This table collects PBEsol results for the volumes per atom of 11 crystals that contain zinc. I performed the calculations with VASP. I list the mean atomic mass for reference. It follows from the chemical formula rather than from the calculations.

| crystal | structure | volume per atom (Å³) | mean atomic mass (u) |
|---|---|---|---|
| ZnCd2Hg3Te6 | P3m1 | 33.361 | 138.13 |
| ZnSnS2 | Pmmm | 19.704 | 62.05 |
| Sr2Zn3As2O2 | I4/mmm | 17.201 | 61.47 |
| ZnCr3N | Pm-3m | 10.717 | 47.08 |
| Mg3ZnSe2S2 | Pm | 23.358 | 45.04 |
| MgZn2SnO4 | P-42m | 13.454 | 42.22 |
| Ca3Zn4As4 | Immm | 19.932 | 61.95 |
| VZn2BAs4 | I-4 | 19.459 | 61.52 |
| ZnBeCd4Te4Se2 | P3m1 | 29.191 | 99.36 |
| Zn2Cd3Se2S3 | Cm | 23.639 | 72.21 |
| MgZnCd2Te4 | P-42m | 32.351 | 103.11 |

I observe a tendency for the mean atomic mass to increase along with the volume per atom, with some exceptions. An exception is found for Mg3ZnSe2S2 and VZn2BAs4: the volume per atom of Mg3ZnSe2S2 is larger (23.358 Å³ against 19.459 Å³), yet its mean atomic mass is lower (45.04 u against 61.52 u). Averaged over the 3 crystals that contain tellurium, the volume per atom is 31.634 Å³. The remaining crystals average 18.433 Å³.

The calculations say nothing about whether each of these crystals can be produced, and some have so far only been described on paper.